# Table of band gaps for crystals that contain oxygen

Below are 16 crystals that contain oxygen. Their band gaps were computed at the HSE06+D3(BJ) level with VASP 6.6.1. The geometries used here come from an earlier relaxation with PBE. The calculations do not produce the mean atomic mass. That value is fixed by the composition of each crystal. These results do not show which crystals can actually be made. Some of the crystals are known only from calculations.

```
crystal          structure  band gap (eV)  mean atomic mass (u)
Cs6Br4O               R-3c           2.90                   103
In2O                 Pn-3m           0.00                    82
La2TeSO2              Aem2           0.63                    78
Sr2Bi2BrClO4          Amm2           4.34                    77
Rb6Br4O               R-3c           2.64                    77
SrBiClO2              Cmcm           4.45                    73
LaSO                  Cmce           2.55                    62
GaCuO2            P6_3/mmc           2.22                    41
AlInO3            P6_3/mmc           3.79                    38
GeO2                rutile           3.06                    35
NaCuO               I4/mmm           2.65                    34
SiGeO4               F-43m           6.05                    27
Si3GeO8              P-4m2           6.55                    24
SiO2                P3_121           7.43                    20
Na5Li3O4             P-43m           4.06                    17
Li2O          antifluorite           6.60                    10
```

Of all the crystals, SiO2 has the largest band gap, with 7.43 eV. At the other end stands In2O, with 0.00 eV. The mean atomic mass and the band gap are roughly opposed here. A higher mean atomic mass generally comes with a smaller band gap. An exception to the trend: Sr2Bi2BrClO4 has a higher mean atomic mass than NaCuO (77 u against 34 u), but a larger band gap (4.34 eV against 2.65 eV). Likewise, Cs6Br4O does not follow the tendency when set beside GaCuO2. Its mean atomic mass of 103 u is higher than the 41 u of GaCuO2. Its band gap of 2.90 eV is nevertheless larger than the 2.22 eV of GaCuO2. Two crystals can match in the mean atomic mass and still differ in the band gap. For La2TeSO2 and Sr2Bi2BrClO4 the mean atomic masses are 78 u and 77 u. The band gaps are 0.63 eV and 4.34 eV.